# Films that contain tungsten compared by work function and density of states near the Fermi level

This entry collects calculated values of the work function and density of states near the Fermi level for 9 films that contain tungsten. All calculations were carried out in GPAW 26.7.0 at the PBE level. All structures used here were previously relaxed with LDA.

<table>
<tr><th>crystal</th><th>crystal structure</th><th>film</th><th>work function (eV)</th><th>DOS within 0.2 eV of the Fermi level (states/eV per atom)</th></tr>
<tr><td>Nb2W3Mo2(100)</td><td>C2/m</td><td>9.9 Å</td><td>3.840</td><td>0.761</td></tr>
<tr><td>WMo(100)</td><td>Cmmm</td><td>10.9 Å</td><td>4.028</td><td>0.872</td></tr>
<tr><td>Al5W(10-10)</td><td>P6_322</td><td>12.6 Å</td><td>4.130</td><td>0.340</td></tr>
<tr><td>W2Mo(110)</td><td>Cmme</td><td>3.8 Å</td><td>4.214</td><td>1.050</td></tr>
<tr><td>WMoSi4(100)</td><td>Cmmm</td><td>6.7 Å</td><td>4.239</td><td>0.619</td></tr>
<tr><td>W2MoSi5Ge(010)</td><td>Fmm2</td><td>6.8 Å</td><td>4.307</td><td>0.720</td></tr>
<tr><td>W3Mo2(100)</td><td>C2/m</td><td>12.8 Å</td><td>4.321</td><td>0.733</td></tr>
<tr><td>TiTaW2(010)</td><td>Cmm2</td><td>9.0 Å</td><td>4.725</td><td>1.205</td></tr>
<tr><td>WP2(010)</td><td>Cmc2_1</td><td>22.2 Å</td><td>4.893</td><td>0.282</td></tr>
</table>

The density of states near the Fermi level ranges from 0.282 states/eV per atom for WP2(010) to 1.205 states/eV per atom for TiTaW2(010). No consistent relation between the work function and the density of states near the Fermi level can be seen in these data. Although the work function of W2Mo(110) (4.214 eV) is close to that of WMoSi4(100) (4.239 eV), their density of states near the Fermi level values, 1.050 states/eV per atom and 0.619 states/eV per atom, are distinctly different.